## Maximum atomic spin moment and maximum atomic orbital moment of crystals that contain oxygen

The maximum atomic spin moment and maximum atomic orbital moment of 12 crystals that contain oxygen were calculated with PBEsol+SOC in VASP 6.6.1, and the results are collected in the following table. The crystal structures used here had previously been relaxed with r2SCAN. No calculation is needed for the mean atomic mass, which follows from the composition given by the formula.

```
crystal,structure,mean atomic mass (u),max. spin moment of an atom (μB),max. orbital moment of an atom (μB)
BiFeO3,R3c,62.6,3.638,0.03
HfVO4,P-42_1m,48.9,1.003,0.03
MgFeO2,P4/mmm,28.0,3.569,0.08
CrBiO3,R3c,61.8,2.642,0.04
CdCoO2,P4/nmm,50.8,2.570,0.25
BaNi4O8,R-3m,38.5,1.068,0.08
VPb2O4,I4/mmm,75.6,0.933,0.01
ZrTiV2O8,P1,30.7,1.018,0.04
VO2,Pnma,27.6,1.021,0.03
FeO,rock salt,35.9,3.602,0.07
SrCrO2,P4/mmm,42.9,3.017,0.03
Ta2CuO6,P-42_1m,57.9,0.622,0.10
```

The largest maximum atomic spin moment in the table belongs to BiFeO3 (3.638 μB), the smallest maximum atomic spin moment to Ta2CuO6 (0.622 μB). Neither a rising nor a falling trend of the maximum atomic spin moment with the mean atomic mass can be identified in these data. MgFeO2 and VO2 have nearly the same mean atomic mass (28.0 u and 27.6 u) but clearly different maximum atomic spin moments (3.569 μB and 1.021 μB).